In the following table, 16 crystals that contain hafnium are compared by their bulk modulus, elastic constant C44 and mean nearest-neighbour distance. These values come from calculations with MACE-MPA-0 in MACE.

| crystal | structure | bulk modulus (GPa) | C44 (GPa) | mean nearest-neighbour distance (Å) |
|---|---|---|---|---|
| KLaHfO4 | P4/nmm | 77.6 | 30 | 2.184 |
| Zr3Hf2Se10 | R-3m | 84.1 | 22 | 2.711 |
| SrHfCO | P3m1 | 103.1 | 13 | 2.154 |
| ZrHfSnPb3O9 | P3m1 | 123.6 | 48 | 2.139 |
| HfTiN2O | I4mm | 130.3 | 23 | 1.948 |
| Hf3Si3N8 | P-6 | 140.1 | 24 | 1.831 |
| BaSrHfTiO6 | P4_2/mmc | 165.8 | 99 | 2.183 |
| Sr3HfTi2O9 | P-3m1 | 167.2 | 105 | 2.137 |
| LiYHf2O6 | P4/mmm | 167.4 | 42 | 2.193 |
| HfNbAl4C5 | R3m | 206.9 | 103 | 2.069 |
| Hf2V2N3 | R3m | 229.7 | 75 | 2.125 |
| HfO2 | Pa-3 | 237.6 | 90 | 2.111 |
| ZrHfCrN3 | I4mm | 240.8 | 72 | 2.123 |
| HfTiVN3 | I4mm | 254.2 | 95 | 2.066 |
| ZrHfTi2N4 | P4/mmm | 259.3 | 104 | 2.195 |
| Zr4HfCN4 | R-3m | 262.0 | 166 | 2.290 |

- Zr4HfCN4 has the highest elastic constant C44 in the table (166 GPa), while the lowest elastic constant C44 belongs to SrHfCO (13 GPa).
- When the crystals are compared, those with a higher elastic constant C44 usually also show a higher bulk modulus, though there may be exceptions.
- Sr3HfTi2O9 departs from this tendency: its elastic constant C44 is higher than that of ZrHfCrN3 (105 GPa against 72 GPa), yet its bulk modulus is lower (167.2 GPa against 240.8 GPa).
- With 105 GPa and 104 GPa, Sr3HfTi2O9 and ZrHfTi2N4 are very close in elastic constant C44. Their bulk modulus, however, is 167.2 GPa for Sr3HfTi2O9 and 259.3 GPa for ZrHfTi2N4.